This section treats 8 point defects in crystals that contain lanthanum. The table gives their change in volume per atom, maximum atomic spin moment and maximum gap near the Fermi level, each computed with PBEsol in Quantum ESPRESSO.

```
crystal   crystal structure                      defect  change in volume (%)  max. spin moment of an atom (μB)  max. gap near the Fermi level (eV)
LaYNb2O8                 C2                     12.5% P                 12.14                              0.34                                 0.8
La3YO6                 P3m1  As-doped, cell of 30 atoms                  6.90                              0.36                                 2.3
LaB2ClO4                P-1  Co-doped, cell of 32 atoms                  3.06                              2.50                                 2.0
KLaTi2O6               Pmm2   N-doped, cell of 40 atoms                  0.60                              0.53                                 0.9
LaAlO3                 Cmcm  Mg-doped, cell of 30 atoms                  0.36                              0.15                                 4.2
LaYO3                  P3m1                    16.7% Zr                 -0.29                              0.08                                 3.2
La3ScO6                  R3  Hf-doped, cell of 30 atoms                 -1.54                              0.04                                 2.8
LaAuO2                 R-3m                      25% Ni                 -1.77                              0.83                                 0.6
```

The maximum atomic spin moment and the maximum gap near the Fermi level largely run against each other: where the maximum atomic spin moment is larger, the maximum gap near the Fermi level is usually smaller. Compare Co-doped LaB2ClO4 with LaYNb2O8 with 12.5% P. The maximum atomic spin moment of Co-doped LaB2ClO4 is larger (2.50 μB against 0.34 μB), while its maximum gap near the Fermi level is larger (2.0 eV against 0.8 eV). For the maximum gap near the Fermi level, Mg-doped LaAlO3 marks the upper end of the table at 4.2 eV, and LaAuO2 with 25% Ni marks the lower end at 0.6 eV.